Given below: minimum direct gap and electron affinity of 6 films that contain antimony. All values were calculated with PBEsol+D3, using GPAW 26.7.0. The geometries used here come from a relaxation with PBE.

```
crystal,crystal structure,film,minimum direct gap (eV),electron affinity (eV)
Sb4Te3Se3(010),C2/m,8.3 Å,1.044,3.85
In3Sb2As(100),Imm2,6.9 Å,0.813,4.27
Al3Ga3Sb3As2P(10-10),P31m,18.8 Å,0.790,4.10
GaInSbAs(11-20),R3m,8.8 Å,0.768,3.90
Al5Ga5Sb4As6(11-20),–,"10 Å, Sb at the surface",0.560,4.32
Ga3Sb2P(100),I-4m2,8.5 Å,0.331,4.28
```

Of all entries, Al5Ga5Sb4As6(11-20) has the largest electron affinity and Sb4Te3Se3(010) the smallest: 4.32 eV and 3.85 eV. The electron affinity tends to be smaller where the minimum direct gap is larger. An exception: the minimum direct gap of In3Sb2As(100) is larger than that of GaInSbAs(11-20) (0.813 eV against 0.768 eV), but its electron affinity is larger (4.27 eV against 3.90 eV).